Crystals of space group I-4m2: elastic constant C13 and mean nearest-neighbour distance

The table below holds 8 crystals of space group I-4m2. Its columns give the elastic constant C13 and mean nearest-neighbour distance. The values come from calculations with PBEsol in VASP. Unlike the other columns, the mean atomic mass is not computed. It is taken from the formula.

```
crystal    C13 (GPa)  mean atomic mass (u)  mean nearest-neighbour distance (Å)
In5Sb2As3      39.40                104.24                               2.7005
Si2Sn          49.06                 58.29                               2.4867
Si3Ge5Sn2      46.26                 68.48                               2.4624
Si9Sn          58.25                 37.15                               2.3833
Ga2CuPS2       67.92                 49.68                               2.2980
ZrHfO4        145.86                 55.62                               2.0572
Si2C          125.03                 22.73                               1.9820
Si2GeC3       130.49                 27.47                               1.9048
```

Look at the elastic constant C13 and the mean nearest-neighbour distance side by side. Where the elastic constant C13 is higher, the mean nearest-neighbour distance is mostly smaller. Si2Sn and Si3Ge5Sn2 do not fit the tendency. Si2Sn has a higher elastic constant C13 (49.06 GPa, against 46.26 GPa for Si3Ge5Sn2). Its mean nearest-neighbour distance is larger all the same (2.4867 Å, against 2.4624 Å). The elastic constant C13 is highest for ZrHfO4 (145.86 GPa). It is lowest for In5Sb2As3 (39.40 GPa).